Computed ionisation energy, electron affinity and band gap in films that contain phosphorus

I ran LDA calculations in VASP for 15 films that contain phosphorus. The table gives the resulting ionisation energy, electron affinity and band gap for each of them.

```
crystal               crystal structure                   film  ionisation energy (eV)  electron affinity (eV)  band gap (eV)
Al3AsP2(100)                       Imm2                  7.8 Å                   5.796                     4.6          1.210
AlP(110)                    zinc blende                  5.8 Å                   5.735                     5.4          0.340
Al3GaAsP3(11-20)                    R3m                  5.8 Å                   5.678                     5.4          0.321
Al5AsP4(11-20)                      R3m                  5.8 Å                   5.674                     5.4          0.302
AlGa4P5(11-20)                      R3m                  7.6 Å                   5.589                     4.5          1.087
GaBP2(11-20)                        R3m                  7.0 Å                   5.568                     4.9          0.704
Al2Ga3As2P3(11-20)                  R3m                  7.8 Å                   5.514                     4.5          1.042
Al2Ga2As3P(11-20)                   R3m                  7.9 Å                   5.443                     4.4          1.001
In2SbP(11-20)                      P3m1                  4.3 Å                   5.410                     3.9          1.484
AlGa4As3P2(11-20)                   R3m                  5.9 Å                   5.383                     5.2          0.181
Al2Ga2In2As5P(11-20)                  –  8 Å, P at the surface                   5.354                     4.3          1.040
GaP(10-10)                     wurtzite                 13.2 Å                   5.343                     4.2          1.162
InP(10-10)                     wurtzite                  7.1 Å                   5.328                     4.2          1.153
InCuPI(11-20)                       R3m                 10.3 Å                   5.109                     4.3          0.855
Ba2PCl(11-20)                      R-3m                 11.4 Å                   3.210                     2.5          0.661
```

The ionisation energy ranges from 3.210 eV for Ba2PCl(11-20) up to 5.796 eV for Al3AsP2(100). Crystals with a larger electron affinity mostly have a higher ionisation energy as well. Among the exceptions I count AlGa4As3P2(11-20) and AlGa4P5(11-20). Here the crystal with the larger electron affinity, AlGa4As3P2(11-20) (5.2 eV against 4.5 eV), has the lower ionisation energy (5.383 eV against 5.589 eV). InCuPI(11-20) and In2SbP(11-20) do not follow the tendency either: InCuPI(11-20) has the larger electron affinity (4.3 eV against 3.9 eV), yet its ionisation energy is lower (5.109 eV against 5.410 eV). The 9 crystals that contain aluminium have a mean ionisation energy of 5.574 eV. For the others the mean is 4.995 eV.